Density and mean nearest-neighbour distance of crystals that contain ruthenium

Below are the density and mean nearest-neighbour distance of 7 crystals that contain ruthenium. We calculated them with rVV10, using Quantum ESPRESSO. Mean atomic mass comes from the chemical formula alone. No calculation was needed for it.

```
crystal   structure  density (g/cm³)  mean nearest-neighbour distance (Å)  mean atomic mass (u)
SrRu2O6       P-31m             5.14                                 2.02                 42.86
Nb3RuCN2       I4mm             8.20                                 2.17                 59.97
AlRu      CsCl type             7.69                                 2.62                 64.03
RuSi      CsCl type             8.32                                 2.56                 64.58
ScRu      CsCl type             7.24                                 2.79                 73.01
FeRu        WC type            10.48                                 2.55                 78.46
GaRu      CsCl type            10.06                                 2.64                 85.40
```

The density ranges from 5.14 g/cm³ for SrRu2O6 to 10.48 g/cm³ for FeRu. On the whole, a crystal with a higher density also has a higher mean atomic mass. This is a tendency, not a law. Compare Nb3RuCN2 and ScRu. Nb3RuCN2 has the higher density, 8.20 g/cm³ against 7.24 g/cm³. But its mean atomic mass, 59.97 u, is lower than the 73.01 u of ScRu. ScRu has the heavier atoms, yet it is the less dense of the two. The reason is space. Its volume per atom is 16.7 Å³, against 12.1 Å³ for Nb3RuCN2. Density is mean atomic mass over volume per atom, so this settles it.